Tabulated substitution energy, distance to the site's neighbours and change in volume per atom of tin-doped crystals

The table below lists the substitution energy, distance to the site's neighbours and change in volume per atom of 8 tin-doped crystals, as calculated with rev-vdW-DF2 in VASP.

```json
[
  {"crystal": "BN", "crystal structure": "P-6m2", "defect": "Sn-doped, cell of 36 atoms", "substitution energy (eV)": 6.8, "mean distance to neighbours (Å)": 2.02, "change in volume (%)": 18.114},
  {"crystal": "TiSe2", "crystal structure": "CdI2 type", "defect": "Sn-doped, cell of 27 atoms", "substitution energy (eV)": 3.2, "mean distance to neighbours (Å)": 2.71, "change in volume (%)": 3.249},
  {"crystal": "ZrTiTeSe3", "crystal structure": "Pm", "defect": "Sn-doped, cell of 24 atoms", "substitution energy (eV)": 2.7, "mean distance to neighbours (Å)": 2.81, "change in volume (%)": 3.039},
  {"crystal": "CrInCl2O2", "crystal structure": "Pmm2", "defect": "Sn-doped, cell of 24 atoms", "substitution energy (eV)": 1.0, "mean distance to neighbours (Å)": 2.34, "change in volume (%)": 5.241},
  {"crystal": "InSiTe3", "crystal structure": "P-31m", "defect": "Sn-doped, cell of 30 atoms", "substitution energy (eV)": 0.3, "mean distance to neighbours (Å)": 3.09, "change in volume (%)": -0.210},
  {"crystal": "GeBi2Te4", "crystal structure": "R-3m", "defect": "Sn-doped, cell of 28 atoms", "substitution energy (eV)": 0.1, "mean distance to neighbours (Å)": 3.15, "change in volume (%)": -1.228},
  {"crystal": "GeSb2Te2S2", "crystal structure": "R3m", "defect": "Sn-doped, cell of 28 atoms", "substitution energy (eV)": -0.3, "mean distance to neighbours (Å)": 3.01, "change in volume (%)": 1.494},
  {"crystal": "GeSb2Te2Se2", "crystal structure": "R3m", "defect": "Sn-doped, cell of 28 atoms", "substitution energy (eV)": -0.5, "mean distance to neighbours (Å)": 3.03, "change in volume (%)": -0.513}
]
```

At 6.8 eV, the substitution energy of Sn-doped BN is the highest in this set. That of Sn-doped GeSb2Te2Se2, at -0.5 eV, is the lowest. In general, crystals with a larger change in volume per atom also have a higher substitution energy, although the relation is not strict. This does not hold for Sn-doped CrInCl2O2 and Sn-doped TiSe2. The change in volume per atom is 5.241 % for Sn-doped CrInCl2O2 and 3.249 % for Sn-doped TiSe2, whereas the substitution energy is 1.0 eV for Sn-doped CrInCl2O2 and 3.2 eV for Sn-doped TiSe2, so that the substitution energy of Sn-doped CrInCl2O2 is lower. For the 5 crystals in the table that contain tellurium, the mean substitution energy amounts to 0.5 eV. The remaining crystals average 3.7 eV. The energies listed are for neutral defects, where atoms are exchanged with the pure elements.